Using SevenNet-l3i5 within SevenNet, we calculated the Young's modulus, elastic constant C44 and formation energy of 8 crystals of space group P3m1. The results are collected in the table.

| crystal | Young's modulus (GPa) | C44 (GPa) | formation energy (eV/atom) |
|---|---|---|---|
| TaSi7Ge4C4 | 48.2 | 6 | 0.19 |
| ZrHfWN3 | 197.6 | 91 | -1.14 |
| Ni3Cu3Se5S | 19.6 | 7 | -0.16 |
| Ta2NbWP4 | 295.6 | 164 | -0.90 |
| Ge3Pb | 37.5 | 12 | 0.16 |
| AlGa2As3 | 76.5 | 26 | -0.40 |
| ZrNbCN | 358.1 | 142 | -1.05 |
| SrZnAlSi2 | 54.5 | 14 | -0.24 |

A higher formation energy is, for the most part, accompanied by a lower elastic constant C44. One departure from the trend concerns Ta2NbWP4 and ZrHfWN3: the formation energy of Ta2NbWP4 is higher (-0.90 eV/atom versus -1.14 eV/atom), yet its elastic constant C44 (164 GPa) is higher than that of ZrHfWN3 (91 GPa). The highest formation energy in the table, 0.19 eV/atom, belongs to TaSi7Ge4C4, and the lowest, -1.14 eV/atom, to ZrHfWN3.